Crystals of space group P-6m2, calculated maximum zone-centre phonon frequency without LO shift and minimum optical phonon frequency

Logged here are 12 crystals of space group P-6m2 with their maximum zone-centre phonon frequency without LO shift and minimum optical phonon frequency, computed at the r2SCAN level using VASP. Mean atomic masses are worked out from the formulae alone and are not part of the computed results.

```
crystal,"max. phonon at Γ, no LO shift (cm⁻¹)",mean atomic mass (u),min. optical phonon at Γ (cm⁻¹)
TaPbSe2,275,136.52,21
La2Se2S,313,93.56,-46
KHfPBr2,323,81.67,57
Nb4Se3S,369,80.07,94
TaVN2,653,64.98,222
SiGe3,407,61.49,51
SrAlGa,293,61.44,95
ZrMoN2,604,53.80,98
Ti2SiGe,397,49.11,184
SrAlSi,435,47.56,121
Ca2Sc2As2C,388,47.42,76
Sc3GaN4,676,32.58,146
```

Taken across the table, the crystals with the higher maximum zone-centre phonon frequency without LO shift mostly show the higher minimum optical phonon frequency too. Compare SiGe3 and SrAlGa. Although SiGe3 has the higher maximum zone-centre phonon frequency without LO shift (407 cm⁻¹, with 293 cm⁻¹ for SrAlGa), its minimum optical phonon frequency is lower, at 51 cm⁻¹ against 95 cm⁻¹. Splitting the table, the 3 crystals that contain selenium average 23 cm⁻¹ in minimum optical phonon frequency, and the rest average 117 cm⁻¹. Imaginary phonon frequencies are shown in the table as negative values. Any such value means the structure is unstable in the form given.